### Mean nearest-neighbour distance and band gap of crystals that contain scandium

The values of mean nearest-neighbour distance and band gap shown here for 11 crystals that contain scandium were obtained from calculations with PBE, run in VASP 6.6.1.

| crystal | structure | mean nearest-neighbour distance (Å) | band gap (eV) |
|---|---|---|---|
| ScInCu2 | Heusler | 2.78 | 0.00 |
| Sc2TiGeO7 | Cm | 1.85 | 4.05 |
| ScGa2BAs4 | Pm | 2.32 | 0.17 |
| ScGa2InN4 | R3m | 2.21 | 1.09 |
| K2NaScF6 | Fm-3m | 2.26 | 6.75 |
| ScGa3B4O12 | R32 | 1.51 | 3.61 |
| ScGaP2 | P4/mmm | 2.61 | 0.00 |
| Sc5RuN6 | P-3m1 | 2.22 | 0.00 |
| ScHfCo2 | P4/mmm | 2.71 | 0.00 |
| La4Lu2ScAlO12 | Cm | 2.13 | 3.51 |
| Sc3AlGa2B2N8 | C2 | 1.77 | 2.44 |

Of all the entries, ScInCu2 reaches the largest mean nearest-neighbour distance and ScGa3B4O12 the smallest, with 2.78 Å and 1.51 Å respectively. Crystals with a larger mean nearest-neighbour distance tend to have a smaller band gap, though not in every case. A departure from this pattern is seen for K2NaScF6 and Sc3AlGa2B2N8. Their mean nearest-neighbour distances are 2.26 Å and 1.77 Å, so K2NaScF6 has the larger mean nearest-neighbour distance, but the band gaps are 6.75 eV and 2.44 eV, so the band gap of K2NaScF6 is larger. Here, too, the tendency does not hold. For ScGa2BAs4, the mean nearest-neighbour distance is larger than for Sc5RuN6 (2.32 Å and 2.22 Å), whereas the band gap is larger (0.17 eV and 0.00 eV).